In this round I calculated bulk modulus, shear modulus and density for 13 crystals that contain barium using UPET with PET-OMat-S, and I list the values here.

| crystal | bulk modulus (GPa) | shear modulus (GPa) | density (g/cm³) |
|---|---|---|---|
| Ba2Mg3Zr2Co2 (P2/m) | 37.0 | 19.95 | 4.70 |
| BaSrTa2O6 (P4/mmm) | 178.0 | 74.27 | 8.25 |
| BaZrPCl (R3m) | 42.9 | 19.59 | 4.74 |
| BaPbS2 (P2_1/c) | 27.8 | 14.99 | 5.32 |
| BaSrLi2Bi2 (P-3m1) | 26.3 | 18.99 | 5.70 |
| BaEuNi4P4 (C2/m) | 71.8 | 29.35 | 6.24 |
| BaNiIr2 (R3m) | 87.6 | 35.59 | 10.49 |
| BaRuO3 (cubic perovskite) | 150.8 | 70.37 | 7.16 |
| Ba3SrO4 (Pm-3m) | 69.5 | 38.16 | 5.53 |
| BaMg2Al2 (Cm) | 32.2 | 16.34 | 2.87 |
| BaMgCd4Sb4 (P2/m) | 36.5 | 10.67 | 5.97 |
| BaPb2S3 (P-3m1) | 47.0 | 25.95 | 6.14 |
| BaSrAl2Pt2 (Pmm2) | 51.1 | 11.34 | 7.00 |

I see a general tendency for a higher density to go with a higher bulk modulus. The trend does not hold for BaSrLi2Bi2 and Ba2Mg3Zr2Co2. Although the density of BaSrLi2Bi2 is higher (5.70 g/cm³ compared with 4.70 g/cm³), its bulk modulus of 26.3 GPa is lower than the 37.0 GPa of Ba2Mg3Zr2Co2. Among these results, BaMg2Al2 has the lowest density (2.87 g/cm³) and BaNiIr2 the highest density (10.49 g/cm³). I split the table: the mean density is 4.51 g/cm³ for the 3 crystals that contain magnesium and 6.66 g/cm³ for the remaining ones.

Calculations of this kind do not show whether all of these crystals can be made, and some of them exist only on paper.